Bulk modulus, shear modulus and band gap of crystals of space group P-3m1

Below are bulk modulus, shear modulus and band gap of 8 crystals of space group P-3m1. The values come from rVV10 calculations run in the unnamed code.

```
crystal	bulk modulus (GPa)	shear modulus (GPa)	band gap (eV)
WMoS4	58.8	37	0.8
WMoSe4	50.6	32	0.8
TaNbS4	53.0	31	0.0
WMoTe4	40.6	28	0.7
TaWSe4	49.7	27	0.0
NbPt3S8	47.2	23	0.0
ZrSn3Se8	34.4	18	0.2
In2Ge2Te5	33.9	15	0.0
```

At the top of the shear modulus range is WMoS4 with 37 GPa. At the bottom is In2Ge2Te5 with 15 GPa. In most pairs of crystals, the one with the higher bulk modulus also has the higher shear modulus. TaNbS4 and WMoSe4 go against this tendency. TaNbS4 has the higher bulk modulus (53.0 GPa against 50.6 GPa), yet its shear modulus is lower: 31 GPa against 32 GPa.